The table lists the Debye temperature, minimum optical phonon frequency and elastic constant C13 of 10 crystals that contain zinc, calculated with SevenNet-0 in SevenNet.

```
crystal      structure  elastic Debye temperature (K)  min. optical phonon at Γ (cm⁻¹)  C13 (GPa)
Mg2Zn3Cd2O7        R3m                          347.6                               32         78
ZnCd4Te4Se         R3m                          142.6                               21         27
ZnCrGaFe          P4mm                          338.5                              131        106
ZnInNiSb          P3m1                          164.7                               76         51
CaZnFe4O8          R3m                          495.5                              102         87
ZnNiTe2            R3m                          135.8                               35         30
Mg4Zn3O7          R-3m                          586.0                               65         92
YZnGaO4            R3m                          443.0                               95        121
LaZnGa           P-6m2                          149.3                               28         48
HfZn2SiO6           R3                          561.1                               83        150
```

Minimum optical phonon frequency and elastic constant C13 tend to rise together, with a higher minimum optical phonon frequency mostly paired with a higher elastic constant C13. Compare ZnCrGaFe with HfZn2SiO6: minimum optical phonon frequency 131 cm⁻¹ against 83 cm⁻¹, elastic constant C13 106 GPa against 150 GPa. The minimum optical phonon frequency of ZnCrGaFe is higher, and still its elastic constant C13 is lower. ZnCrGaFe has the highest minimum optical phonon frequency, 131 cm⁻¹, and ZnCd4Te4Se the lowest, 21 cm⁻¹.